# Calculated mean nearest-neighbour distance, band gap and maximum zone-centre phonon frequency without LO shift of crystals that contain indium

The table lists the mean nearest-neighbour distance, band gap and maximum zone-centre phonon frequency without LO shift of 20 crystals that contain indium, calculated with PBE in the unnamed plane-wave code.

| crystal | structure | mean nearest-neighbour distance (Å) | band gap (eV) | max. phonon at Γ, no LO shift (cm⁻¹) |
|---|---|---|---|---|
| Al3InO6 | Cm | 1.8333 | 3.1 | 781 |
| InAsO4 | Cmmm | 1.9048 | 0.0 | 733 |
| Sc2GaInO6 | Cm | 1.9958 | 3.1 | 670 |
| LiInO | C2/m | 2.0318 | 0.0 | 627 |
| AlIn2N3 | P6_3mc | 2.0348 | 0.4 | 761 |
| GaIn2N3 | Imm2 | 2.0435 | 0.0 | 591 |
| GaInAg2O4 | P-6m2 | 2.1018 | 0.3 | 625 |
| AlInHgSe2O2 | C2 | 2.1127 | 0.8 | 811 |
| MnIn2O4 | spinel | 2.1284 | 0.2 | 526 |
| YInN2 | P4/nmm | 2.3069 | 0.7 | 579 |
| Ga3InP4 | Amm2 | 2.4071 | 0.9 | 350 |
| AlInP2 | P-4m2 | 2.4428 | 1.6 | 399 |
| GaInP2 | P-4m2 | 2.4495 | 0.8 | 326 |
| Al4In4Sb3AsP4 | R3m | 2.4922 | 0.2 | 405 |
| LiIn2CuSe4 | I-4 | 2.5108 | 0.4 | 337 |
| GaInSbP | P222_1 | 2.5582 | 0.0 | 283 |
| GaInSbP | P3m1 | 2.5937 | 0.0 | 294 |
| GaInSbAs | P222_1 | 2.6253 | 0.0 | 210 |
| In3Ni2 | P-3m1 | 2.6597 | 0.0 | 196 |
| In5Sb4As | Imm2 | 2.7983 | 0.0 | 194 |

Crystals with a higher maximum zone-centre phonon frequency without LO shift tend to have a smaller mean nearest-neighbour distance. AlInHgSe2O2 is an exception: its maximum zone-centre phonon frequency without LO shift is higher than that of Sc2GaInO6 (811 cm⁻¹ against 670 cm⁻¹), yet its mean nearest-neighbour distance is larger (2.1127 Å against 1.9958 Å). The maximum zone-centre phonon frequency without LO shift ranges from 194 cm⁻¹ for In5Sb4As to 811 cm⁻¹ for AlInHgSe2O2. The 7 crystals that contain oxygen have a mean maximum zone-centre phonon frequency without LO shift of 682 cm⁻¹, the others one of 379 cm⁻¹.